Here are the calculated ionisation energy and minimum direct gap of 18 films with (11-20) faces. Method: PBEsol, run in GPAW 26.7.0.

```
crystal           crystal structure    film  ionisation energy (eV)  minimum direct gap (eV)
InCuO2(11-20)                  R-3m   5.0 Å                   4.687                      0.4
HgSe(11-20)                wurtzite  10.9 Å                   5.369                      0.6
CdSnP2(11-20)                   R3m   8.3 Å                   5.143                      0.6
Al3AsPN(11-20)                 P3m1   5.5 Å                   5.243                      0.6
Rb4PdPtC4(11-20)              P-3m1   5.3 Å                   1.435                      0.9
GaAuTeSe(11-20)                 R3m   8.6 Å                   5.160                      0.9
TiSiC2(11-20)                P6_3mc   6.4 Å                   4.491                      0.9
ZnCdSeS(11-20)                  R3m   6.0 Å                   5.786                      1.8
AlP(11-20)                 wurtzite   9.7 Å                   5.806                      1.8
Zn2AsI(11-20)                  P3m1   6.2 Å                   5.352                      1.8
MgCdSeS(11-20)                  R3m   6.2 Å                   5.898                      2.1
LiAlS2(11-20)                   R3m   9.4 Å                   5.969                      2.3
Mg4TeS3(11-20)                 P3m1  10.4 Å                   5.532                      2.3
MgZnTe2(11-20)                 P3m1   6.6 Å                   5.609                      2.4
Zn2SeS(11-20)                  P3m1   3.9 Å                   6.154                      3.0
BN(11-20)                  wurtzite   6.4 Å                   6.529                      4.0
SrClF(11-20)               P6_3/mmc   8.2 Å                   6.768                      5.3
SrCaF4(11-20)                  R-3m   4.0 Å                   7.147                      6.0
```

Of all crystals here, SrCaF4(11-20) has the highest ionisation energy (7.147 eV) and Rb4PdPtC4(11-20) the lowest ionisation energy (1.435 eV). Crystals with a higher ionisation energy mostly have a larger minimum direct gap as well. Compare HgSe(11-20) and Rb4PdPtC4(11-20). HgSe(11-20) has a higher ionisation energy (5.369 eV, against 1.435 eV for Rb4PdPtC4(11-20)), but a smaller minimum direct gap (0.6 eV, against 0.9 eV). A further case is Al3AsPN(11-20) against TiSiC2(11-20). With 5.243 eV, Al3AsPN(11-20)'s ionisation energy is higher than the 4.491 eV of TiSiC2(11-20). Even so, Al3AsPN(11-20)'s minimum direct gap of 0.6 eV is smaller than the 0.9 eV of TiSiC2(11-20).